Calculated ionisation energy and band gap for a set of films with (11-20) faces

Here we give the ionisation energy and band gap for 12 films with (11-20) faces. These are calculated values, obtained with PBE in CP2K 2026.2. The atomic positions and cell shapes had already been relaxed with PBEsol, not with the method used for these calculations.

| crystal | crystal structure | film | ionisation energy (eV) | band gap (eV) |
|---|---|---|---|---|
| GaInO3(11-20) | R3c | 10.5 Å | 7.1 | 1.48 |
| TiZnO3(11-20) | R-3 | 10.1 Å | 7.0 | 2.58 |
| ZnSiN2(11-20) | R3m | 6.1 Å | 5.7 | 1.53 |
| CsKBr2(11-20) | – | 7 Å, Cs at the surface | 5.4 | 3.79 |
| In3SbAsP(11-20) | P3m1 | 4.4 Å | 5.1 | 1.50 |
| SiGe2(11-20) | P3m1 | 4.0 Å, H-capped | 5.0 | 2.12 |
| AlBN2(11-20) | P3m1 | 4.3 Å | 4.9 | 1.84 |
| SnPbSeS(11-20) | P3m1 | 6.2 Å | 4.9 | 0.73 |
| SiGe(11-20) | R-3m | 7.9 Å, H-capped | 4.6 | 1.26 |
| AlGaCu2O4(11-20) | P-3m1 | 7.3 Å | 4.6 | 0.84 |
| Pb5SeS4(11-20) | R-3m | 8.4 Å | 4.5 | 1.20 |
| GeSn2Te2S(11-20) | P3m1 | 6.3 Å | 4.4 | 0.35 |

At the two ends of the ionisation energy range stand GaInO3(11-20), at the top with 7.1 eV, and GeSn2Te2S(11-20), at the bottom with 4.4 eV. Where the band gap is larger, the ionisation energy is usually higher too. Compare SiGe2(11-20) and GaInO3(11-20). The band gap of SiGe2(11-20) (2.12 eV) is larger than that of GaInO3(11-20) (1.48 eV), but the ionisation energy of SiGe2(11-20) (5.0 eV) is lower than that of GaInO3(11-20) (7.1 eV). If we split the table into crystals that contain oxygen and those that do not, the 3 in the first group have a mean ionisation energy of 6.2 eV and the rest a mean of 4.9 eV.